Table of shear modulus, elastic constant C44 and density for crystals of space group P4/mmm that contain oxygen

The table lists shear modulus, elastic constant C44 and density for 9 crystals of space group P4/mmm that contain oxygen, calculated with SevenNet-l3i5 in SevenNet.

| crystal | shear modulus (GPa) | C44 (GPa) | density (g/cm³) |
|---|---|---|---|
| NaInO | 35.4 | 27 | 5.2 |
| Sr3Fe2NiO6 | 47.9 | 33 | 5.1 |
| Sr2ZrPbO6 | 68.2 | 59 | 6.2 |
| NaTi2BiO6 | 76.0 | 68 | 5.9 |
| Ba2TaSnO6 | 77.7 | 69 | 7.5 |
| TiMnPb2O6 | 78.4 | 82 | 8.3 |
| Ba2ZrHfO6 | 93.1 | 84 | 7.0 |
| Ba2TaAlO6 | 97.3 | 112 | 7.2 |
| ReW3O12 | 114.3 | 57 | 6.8 |

The highest elastic constant C44 belongs to Ba2TaAlO6 (112 GPa), the lowest to NaInO (27 GPa). Crystals whose density is higher tend to have a higher elastic constant C44 as well. An exception: Ba2TaSnO6 has the higher density (7.5 g/cm³ against 7.0 g/cm³ for Ba2ZrHfO6) but a lower elastic constant C44 (69 GPa against 84 GPa). The 3 crystals that contain barium have a mean elastic constant C44 of 88 GPa, the others one of 54 GPa.